### Point defects in crystals that contain aluminium: change in volume per atom and distance to the site's neighbours

For 18 point defects in crystals that contain aluminium, change in volume per atom and distance to the site's neighbours were calculated with PET-OMat-S in UPET 0.3.1, and the table gives the results.

| crystal | crystal structure | defect | change in volume (%) | mean distance to neighbours (Å) |
|---|---|---|---|---|
| Y3Ti3Al2C2 | P4mm | Zn-doped, cell of 30 atoms | -0.101 | 3.15 |
| Al7Cu | P2/m | Sn-doped, cell of 32 atoms | 2.693 | 2.95 |
| Al | fcc | 1.85% Ta | 0.128 | 2.84 |
| Al4NiCu | P3m1 | Hg-doped, cell of 24 atoms | 2.224 | 2.71 |
| Al3Ga2InAs6 | Cm | Sb-doped, cell of 24 atoms | 1.968 | 2.66 |
| Al4CuIr | R-3m | Ag-doped, cell of 24 atoms | 1.170 | 2.66 |
| Al3GaSb2AsP | Pm | Sn-doped, cell of 32 atoms | 0.186 | 2.64 |
| Al3InAs3P | R3m | Sb-doped, cell of 48 atoms | 1.071 | 2.64 |
| Al2CoNi | P2/m | 25% Cu | 0.808 | 2.63 |
| TiAlCo2 | Heusler | Ge-doped, cell of 32 atoms | 0.206 | 2.52 |
| AlGa3In2N6 | P3m1 | 16.7% Ge | 12.353 | 2.51 |
| Al4As3P | R3m | Si-doped, +3% biaxial strain in the (0001) plane, cell of 32 atoms | -0.342 | 2.41 |
| AlP | I-4m2 | Zn-doped, −2% biaxial strain in the (001) plane, cell of 32 atoms | 0.495 | 2.36 |
| Zr2Al4C5 | R-3m | Mo-doped, cell of 33 atoms | -1.393 | 2.32 |
| YAl2InN4 | P-42m | 12.5% C | 1.388 | 2.13 |
| Al2Ga4P3N3 | P3m1 | 11.1% C | 0.277 | 2.02 |
| AlGa3O6 | Cm | 4.17% N | 0.874 | 1.96 |
| Al5GaN6 | Cm | 8.33% C | 1.580 | 1.95 |

AlGa3In2N6 with 16.7% Ge has the largest change in volume per atom in the table, 12.353 %. The smallest belongs to Mo-doped Zr2Al4C5, with -1.393 %. Across these crystals, distance to the site's neighbours and change in volume per atom appear unrelated. Ge-doped TiAlCo2 and AlGa3In2N6 with 16.7% Ge have nearly the same distance to the site's neighbours, 2.52 Å and 2.51 Å, but clearly different changes in volume per atom, 0.206 % and 12.353 %. Averaged over the 4 crystals that contain indium, the change in volume per atom is 4.195 %, against 0.629 % for the rest.